## Crystals of space group C222 that contain oxygen: effective electron mass and minimum direct gap

For each of 9 crystals of space group C222 that contain oxygen, the table shows the effective electron mass and minimum direct gap. These are calculated values (PBE, CP2K). Before the calculations, each structure was relaxed with r2SCAN.

```
crystal    electron mass (mₑ)  minimum direct gap (eV)
Si2CO6                  1.272                    6.902
ZrGe2O6                 0.812                    4.370
ZrSi2O6                 0.630                    5.315
Si2SnO6                 0.626                    3.511
HfSi2O6                 0.584                    5.387
ZrHfGe2O8               0.572                    2.955
Si2GeO6                 0.551                    4.840
Si3Sn9O16               0.462                    1.256
Ge2SnO6                 0.384                    2.681
```

- Crystals with a larger minimum direct gap tend to have a larger effective electron mass as well.
- HfSi2O6 and ZrGe2O6 run the other way. The minimum direct gap of HfSi2O6, at 5.387 eV, is larger than the 4.370 eV of ZrGe2O6, yet the effective electron mass of HfSi2O6 is smaller, at 0.584 mₑ against 0.812 mₑ.
- Si2GeO6 and Si2SnO6 break the pattern too. With 4.840 eV, Si2GeO6 has the larger minimum direct gap of the two, while Si2SnO6 has 3.511 eV. Even so, Si2GeO6 has the smaller effective electron mass: 0.551 mₑ, compared with 0.626 mₑ for Si2SnO6.